Crystals that contain sulfur: minimum optical phonon frequency and mean nearest-neighbour distance

Each of the 10 crystals that contain sulfur below appears with its minimum optical phonon frequency and mean nearest-neighbour distance. The values come from calculations with PBE+D3(BJ) in VASP.

```
crystal     structure  min. optical phonon at Γ (cm⁻¹)  mean nearest-neighbour distance (Å)
SnSeS      I2_12_12_1                               33                                 2.47
AlGaSeS          P3m1                               23                                 2.40
W2Se3S         Pmn2_1                               27                                 2.47
Mg2TeS           P3m1                               59                                 2.52
Cd2SeS          P-4m2                               44                                 2.57
GaTlS2           P3m1                               21                                 2.48
SnSeS            P3m1                              143                                 2.64
HfSnSe2S2          Pm                               51                                 2.59
ZrAg2WS4         P3m1                              −30                                 2.46
Hf4SeS7          P3m1                               58                                 2.54
```

Crystals with a larger mean nearest-neighbour distance tend to have a higher minimum optical phonon frequency as well. Cd2SeS and Mg2TeS run against this trend: Cd2SeS has the larger mean nearest-neighbour distance (2.57 Å against 2.52 Å), yet its minimum optical phonon frequency is lower, 44 cm⁻¹ against 59 cm⁻¹. Of all entries, SnSeS (P3m1) shows the largest mean nearest-neighbour distance (2.64 Å), while AlGaSeS shows the smallest (2.40 Å).

We report imaginary phonon frequencies with a minus sign. A negative entry thus signals that the structure, as given, is not stable. Whether all of these crystals can be made is a question that calculations of this kind do not answer, and some of them exist only on paper.